Crystals of three elements: calculated density, formation energy and volume per atom

The table below lists the density, formation energy and volume per atom of 11 crystals of three elements, all calculated with PET-MAD-S 1.6 in UPET 0.3.1.

```
crystal   structure  density (g/cm³)  formation energy (eV/atom)  volume per atom (Å³)
NbVC          I-4m2            6.731                       -0.43                 12.82
TiVSi2         Immm            4.730                       -0.41                 13.60
TiTaSi4      P2_1/m            6.593                       -0.45                 14.32
TiNbSi4        Amm2            4.868                       -0.51                 14.39
Al5RhW2      P4/mmm            8.462                       -0.14                 14.85
Y5GaN6         Amm2            5.111                       -1.57                 16.20
InCu2N         Cmcm            6.376                        0.38                 16.66
Al5GaP6        P31m            2.630                       -0.69                 20.54
Al3InAs4       Amm2            4.247                       -0.54                 24.21
BaSrCl4      P4/mmm            3.312                       -2.92                 30.65
Hg6Te5Se         Cm            7.689                       -0.22                 34.56
```

The formation energy and the density broadly go together: where the formation energy is higher, the density is usually higher as well. One exception is TiVSi2: its formation energy of -0.41 eV/atom is higher than that of TiTaSi4 (-0.45 eV/atom), but its density, 4.730 g/cm³, is lower than the 6.593 g/cm³ of TiTaSi4. The density is highest for Al5RhW2 (8.462 g/cm³) and lowest for Al5GaP6 (2.630 g/cm³).